**Computed effective hole mass and band gap of selected crystals that contain sulfur**

The effective hole mass and band gap of 8 crystals that contain sulfur were computed with VASP, using PBEsol, and are shown in the following table. The mean atomic mass in the table is not a result of the calculations. It follows directly from the formula.

| crystal | structure | mean atomic mass (u) | hole mass (mₑ) | band gap (eV) |
|---|---|---|---|---|
| Zn2Cd2TeSe2S | P3 | 84.15 | 0.234 | 0.9 |
| MgZn2S3 | Imm2 | 41.87 | 0.447 | 2.4 |
| GaAuS2 | R-3m | 82.70 | 0.532 | 0.5 |
| Ta2Te2S9 | Fdd2 | 69.66 | 1.043 | 0.9 |
| MgZn7Se2S6 | P3m1 | 52.02 | 0.394 | 1.5 |
| Cd3HgS4 | Cm | 83.26 | 0.223 | 0.6 |
| SrPb3Se2S2 | R-3m | 116.41 | 0.198 | 0.7 |
| AlAgSeS | P-4 | 61.47 | 0.532 | 1.5 |

The largest band gap in the table belongs to MgZn2S3, at 2.4 eV. The smallest belongs to GaAuS2, at 0.5 eV. In most cases, the crystals with a larger band gap are those with a lower mean atomic mass. The tendency does not hold for Zn2Cd2TeSe2S and GaAuS2. With 0.9 eV against 0.5 eV, Zn2Cd2TeSe2S has the larger band gap, but with 84.15 u against 82.70 u, its mean atomic mass is higher.